Table of density of states near the Fermi level and net spin moment per atom for crystals that contain silicon

This table lists the density of states near the Fermi level and net spin moment per atom of 12 crystals that contain silicon, calculated with LDA in CP2K 2026.2. The crystal structures were relaxed with PBEsol before these calculations. The mean atomic mass is taken from the formula rather than from the calculations.

```
crystal            DOS within 0.2 eV of the Fermi level (states/eV per atom)  mean atomic mass (u)  net moment per atom (μB)
MnNiSi (P6_3/mmc)                                                        0.6                    47                     0.821
MnSi (P2_13)                                                             0.7                    42                     0.477
V3CoNi3Si (Pm)                                                           1.2                    52                     0.146
Co3Si2 (P-6m2)                                                           0.9                    47                     0.294
LaMn2Si2 (I4/mmm)                                                        0.6                    61                     0.718
YMnSi (P4/nmm)                                                           0.8                    57                     0.643
Mn2GaCo4Si (R-3m)                                                        0.4                    55                     1.129
MnCo2Si (Heusler)                                                        0.3                    50                     1.250
Cr2CdSiO6 (P-3m1)                                                        0.4                    34                     0.447
V6NiSi (Pm-3)                                                            1.8                    49                     0.000
ZrCoNiSi2 (I-4m2)                                                        0.7                    53                     0.086
Mn3FeSi4 (R3)                                                            0.8                    42                     0.362
```

- Among these, MnCo2Si has the largest net spin moment per atom (1.250 μB) and V6NiSi has the smallest net spin moment per atom (0.000 μB).
- Crystals with a larger net spin moment per atom tend to have a lower density of states near the Fermi level.
- Compare MnNiSi with Cr2CdSiO6. Although the net spin moment per atom of MnNiSi is larger (0.821 μB against 0.447 μB), its density of states near the Fermi level is higher, at 0.6 states/eV per atom against 0.4 states/eV per atom.
- A further case is Co3Si2 compared with ZrCoNiSi2. With 0.294 μB against 0.086 μB, the net spin moment per atom of Co3Si2 is larger, yet its density of states near the Fermi level is higher: 0.9 states/eV per atom for Co3Si2 and 0.7 states/eV per atom for ZrCoNiSi2.
- On average, the net spin moment per atom is 0.771 μB for the 7 crystals that contain manganese and 0.195 μB for the rest.